Calculations with PBEsol in VASP supply the band gap, maximum zone-centre phonon frequency without LO shift and longitudinal speed of sound of 12 crystals that contain nitrogen, which the following table sets side by side. One column, the mean atomic mass, stands apart: the formula determines it, not the calculations.

| crystal | structure | band gap (eV) | max. phonon at Γ, no LO shift (cm⁻¹) | longitudinal speed of sound (km/s) | mean atomic mass (u) |
|---|---|---|---|---|---|
| Cd3BN3 | P4/mmm | 0.00 | 1667.44 | 4.788 | 55.7 |
| Si2SnN4 | P2_1/m | 2.19 | 1009.68 | 7.976 | 33.0 |
| TaMoN2 | P3m1 | 0.00 | 714.23 | 5.691 | 76.2 |
| TiN | P6_3/mmc | 0.00 | 653.67 | 8.955 | 30.9 |
| Al3PN2 | Imm2 | 0.00 | 652.35 | 9.207 | 23.3 |
| TiTa2N3 | I4/mmm | 0.00 | 647.34 | 6.673 | 75.3 |
| Sc2AlGaN4 | I-4 | 2.70 | 640.80 | 7.745 | 30.3 |
| Sc4InN5 | Immm | 0.51 | 620.53 | 8.650 | 36.5 |
| Nb2Mo3N5 | P-6m2 | 0.00 | 607.10 | 8.423 | 54.4 |
| LaHfN2 | R-3m | 0.00 | 570.27 | 6.011 | 86.4 |
| Ga2PN | P3m1 | 0.00 | 561.59 | 6.159 | 46.1 |
| AlIn5As3N3 | P3m1 | 0.00 | 522.89 | 4.582 | 72.3 |

The highest maximum zone-centre phonon frequency without LO shift belongs to Cd3BN3 (1667.44 cm⁻¹) and the lowest to AlIn5As3N3 (522.89 cm⁻¹). The maximum zone-centre phonon frequencies without LO shift scatter without a clear trend when we order the crystals by mean atomic mass.

PBEsol tends to give band gaps that are smaller than the measured values.